Degree of spin polarisation near the Fermi level and volume per atom across crystals of four elements

Below you'll find degree of spin polarisation near the Fermi level and volume per atom for 14 crystals of four elements. These are calculated values. I used VASP with PBE.

| crystal | structure | degree of spin polarisation (%) | volume per atom (Å³) |
|---|---|---|---|
| SrCaV2O6 | P4/mmm | 12 | 11.278 |
| Sr2TiRuO6 | P4/mmm | 22 | 12.272 |
| LiFeNiPt | Pmmm | 62 | 12.574 |
| Fe2Ni3Pd2Ir | Pmm2 | 40 | 12.881 |
| MnCoNi3Pd3 | Pmm2 | 70 | 13.045 |
| MnFeNi3Pt3 | P4mm | 37 | 13.268 |
| FeNi3Pd3Pt | P-4m2 | 68 | 13.455 |
| MgZnFeNi | Pmm2 | 38 | 13.571 |
| CdCu2SnO4 | P4mm | 9 | 15.554 |
| Hf4Cr2BN | P-3m1 | 6 | 15.799 |
| VMnB2S6 | R-3 | 100 | 16.948 |
| NiCu2SnS4 | I-42m | 24 | 19.397 |
| CrAgWS4 | P2/m | 41 | 20.492 |
| Na2PrTe2F | Cmmm | 96 | 31.805 |

Volume per atom and degree of spin polarisation near the Fermi level don't seem related here. Neither one tells you much about the other. VMnB2S6 has the highest degree of spin polarisation near the Fermi level, at 100 %. Hf4Cr2BN has the lowest, at 6 %.